This entry collects the maximum atomic spin moment and maximum gap near the Fermi level of 10 gallium-doped crystals. The values are results of PBE calculations performed with Quantum ESPRESSO.

```
crystal    crystal structure                             defect  max. spin moment of an atom (μB)  max. gap near the Fermi level (eV)
ZrHfGe2O8                I-4         Ga-doped, cell of 24 atoms                              0.10                               3.924
CdI2                       –  Ga-doped, sheet, cell of 36 atoms                              0.29                               1.168
SnPS3                      –  Ga-doped, sheet, cell of 30 atoms                              0.25                               0.725
HfTiGe2O8              I-4m2         Ga-doped, cell of 24 atoms                              0.11                               2.885
SiGeO4                  P2_1         Ga-doped, cell of 24 atoms                              0.16                               3.743
MgHfN2                 I-42d         Ga-doped, cell of 32 atoms                              0.14                               2.587
Zn2SiO4                I-42d         Ga-doped, cell of 28 atoms                              0.12                               2.378
SiO2                  P3_121         Ga-doped, cell of 27 atoms                              0.14                               5.135
Mg2TiGeO6                 R3         Ga-doped, cell of 40 atoms                              0.09                               3.232
NaYC2O6                   C2         Ga-doped, cell of 30 atoms                              0.33                               3.946
```

At the upper end of the range in maximum gap near the Fermi level stands Ga-doped SiO2, with 5.135 eV. At the lower end stands Ga-doped SnPS3, with 0.725 eV. For the crystals listed, knowledge of the maximum atomic spin moment gives little indication of the maximum gap near the Fermi level.